The values of band gap and mean nearest-neighbour distance shown here for 11 sheets that contain aluminium were obtained from calculations with PBE, run in VASP.

```
crystal,band gap (eV),mean nearest-neighbour distance (Å)
AlGaCuS4,0.0,2.277
Al2Ga4Se3S3,2.2,2.378
AlSb,0.6,2.574
MnAlGaTe4,0.0,2.677
MgAlGaS4,0.0,2.343
AlCuAsI,0.0,2.485
Al6Te3SeS2,1.7,2.481
Al3In3Se4S2,2.1,2.461
Al6TeSe3S2,2.0,2.433
MnAlGaS4,0.0,2.320
AlIn2Se2S,1.8,2.497
```

The largest mean nearest-neighbour distance in the table belongs to MnAlGaTe4 (2.677 Å), the smallest to AlGaCuS4 (2.277 Å). No clear connection between band gap and mean nearest-neighbour distance can be seen among these crystals.